### Computed work function and density of states near the Fermi level for films with (311) faces

For 12 films with (311) faces, the table gives the work function and density of states near the Fermi level obtained from PBEsol calculations in GPAW 26.7.0.

| crystal | crystal structure | film | work function (eV) | DOS within 0.2 eV of the Fermi level (states/eV per atom) |
|---|---|---|---|---|
| Pt(311) | fcc | 5.9 Å | 5.998 | 1.19 |
| Rh(311) | fcc | 11.4 Å | 4.940 | 1.56 |
| Ni(311) | fcc | 11.5 Å | 4.826 | 1.67 |
| CoSi2(311) | fluorite | 6.4 Å | 4.805 | 0.53 |
| Co(311) | fcc | 10.4 Å | 4.611 | 1.09 |
| AuGe2(311) | fluorite | 7.5 Å | 4.565 | 0.34 |
| Au2Ge3Sn(311) | – | 8 Å, Sn at the surface | 4.404 | 0.37 |
| Al(311) | fcc | 10.9 Å | 4.302 | 0.44 |
| Ta(311) | bcc | 6.4 Å | 3.978 | 1.28 |
| Mo(311) | bcc | 6.6 Å | 3.976 | 0.95 |
| Sr(311) | – | 8 Å, Sr at the surface | 2.529 | 1.49 |
| Cs2Sr9(311) | – | 8 Å, Cs at the surface | 2.082 | 1.33 |

The density of states near the Fermi level ranges from 0.34 states/eV per atom for AuGe2(311) to 1.67 states/eV per atom for Ni(311). No clear link between the density of states near the Fermi level and the work function appears among these crystals.